### Computed change in volume per atom, distance to the site's neighbours and substitution energy, rhodium-doped crystals

This table gives calculated change in volume per atom, distance to the site's neighbours and substitution energy of 6 rhodium-doped crystals. The calculations were done with PBEsol in the unnamed code.

| crystal | crystal structure | defect | change in volume (%) | mean distance to neighbours (Å) | substitution energy (eV) |
|---|---|---|---|---|---|
| SiC | P6_3mc | Rh-doped, cell of 32 atoms | 1.4 | 1.99 | 4.2 |
| WSi2 | I4/mmm | Rh-doped, cell of 48 atoms | 0.6 | 2.61 | 2.2 |
| CoSn2 | I4/mcm | Rh-doped, cell of 24 atoms | 1.2 | 2.76 | −0.9 |
| TaCo4Ir | F-43m | Rh-doped, cell of 24 atoms | 1.5 | 2.40 | 0.5 |
| MoO3 | P2_1/c | Rh-doped, cell of 32 atoms | −3.7 | 1.92 | 7.6 |
| Al2Fe | Fddd | Rh-doped, cell of 48 atoms | 0.8 | 2.61 | −1.1 |

In general, the distance to the site's neighbours decreases as the substitution energy increases, though not in every case. The trend does not always hold. Rh-doped WSi2 has a higher substitution energy than Rh-doped TaCo4Ir (2.2 eV against 0.5 eV), yet its distance to the site's neighbours is larger: 2.61 Å compared with 2.40 Å. Only neutral defects are considered, and the reference for exchanged atoms is the pure elements.